## Effective hole mass and band gap, computed for crystals that contain aluminium

This table contains 7 crystals that contain aluminium with their effective hole mass and band gap, calculated with PBE in GPAW 26.7.0. Structure relaxation was carried out with PBEsol prior to the calculations reported here. The mean atomic mass listed for each crystal follows directly from its formula.

\begin{tabular}{lrrrr}
\hline
crystal & structure & mean atomic mass (u) & hole mass (mₑ) & band gap (eV) \\
\hline
LaLuAl2O6 & Imm2 & 46.4 & 0.99 & 4.5 \\
YScAl2O6 & R32 & 28.4 & 0.94 & 4.1 \\
AlGaAg2S4 & I-4 & 55.1 & 0.56 & 1.5 \\
AlGa2N3 & Cc & 34.7 & 0.48 & 2.6 \\
YScAlN3 & Imm2 & 33.8 & 0.42 & 0.6 \\
Al6GaInAs2P6 & Cm & 42.6 & 0.28 & 1.4 \\
Al2Ga2CdHgTe8 & C2 & 109.1 & 0.24 & 1.3 \\
\hline
\end{tabular}

Band gap and effective hole mass tend to rise together across the table. AlGa2N3 and AlGaAg2S4 do not follow this tendency. The band gap of AlGa2N3 is larger (2.6 eV vs. 1.5 eV), yet its effective hole mass is smaller than that of AlGaAg2S4 (0.48 mₑ vs. 0.56 mₑ). For the 4 entries that contain gallium, the mean effective hole mass is 0.39 mₑ. It is 0.78 mₑ for all other entries.